This table holds band gaps for 9 crystals that contain oxygen. The values come from TPSS calculations in VASP 6.6.1. All calculations use structures relaxed earlier with PBE. Unlike the other columns, the mean atomic mass follows directly from the formula.

| crystal | mean atomic mass (u) | band gap (eV) |
|---|---|---|
| VO2 (rutile) | 27.65 | 0.0 |
| LaIn2BO6 (R32) | 47.54 | 0.7 |
| SrCaPb2O6 (P4/mmm) | 63.81 | 0.0 |
| ZrWO5 (Pmm2) | 50.72 | 1.2 |
| ZrO2 (Pnma) | 41.07 | 3.0 |
| Sr3FeWO7 (I4mm) | 51.21 | 0.0 |
| BaSrTi2O6 (Pmm2) | 41.67 | 1.9 |
| NaInO (P4/mmm) | 51.27 | 0.0 |
| SiO2 (P3_121) | 20.03 | 6.0 |

As a rule, a larger band gap goes with a lower mean atomic mass in this table. One exception: ZrWO5 has a larger band gap than VO2 (1.2 eV against 0.0 eV), while its mean atomic mass is higher (50.72 u against 27.65 u).